Minimum direct gap and electron affinity computed for films with (001) faces

The table below lists the minimum direct gap and electron affinity of 13 films with (001) faces, all calculated with HSE06@PBE in GPAW. The structures were not relaxed with the same method. That step had been done with PBE beforehand.

```
crystal        crystal structure                     film  minimum direct gap (eV)  electron affinity (eV)
SnO2(001)                   Pbcn                   10.6 Å                     1.86                   6.800
ZnSnO3(001)                 C2/m                   18.0 Å                     2.71                   6.285
CdAs(001)                   Pbca                   12.2 Å                     0.98                   3.998
Zr5Se2O8(001)                  –  14 Å, Se at the surface                     3.01                   3.771
HfO2(001)                   Pbca                    5.1 Å                     4.89                   3.626
Si2Ge(001)                  C2/m         13.5 Å, H-capped                     1.37                   3.437
YN(001)                rock salt                    7.4 Å                     1.48                   2.430
Ba2PbO4(001)              I4/mmm                    6.7 Å                     3.00                   2.264
PbF2(001)                   Pnma                    3.9 Å                     5.78                   2.171
MgO(001)               rock salt                   17.0 Å                     5.15                   1.383
BaSiN2(001)                 Cmce                   11.5 Å                     3.05                   1.014
Ba2HfO4(001)              I4/mmm                   13.5 Å                     4.14                   0.840
KF(001)                rock salt                   16.3 Å                     7.11                   0.675
```

The minimum direct gap ranges from 0.98 eV for CdAs(001) up to 7.11 eV for KF(001). There is a tendency for a larger minimum direct gap to go with a smaller electron affinity. It is a tendency, not a strict rule. An example that does not fit is ZnSnO3(001), whose minimum direct gap of 2.71 eV is larger than the 1.37 eV of Si2Ge(001), while its electron affinity, at 6.285 eV, is larger than the 3.437 eV of Si2Ge(001). A similar minimum direct gap does not guarantee a similar electron affinity. Zr5Se2O8(001) and BaSiN2(001) sit at 3.01 eV and 3.05 eV, yet their electron affinity values are 3.771 eV and 1.014 eV.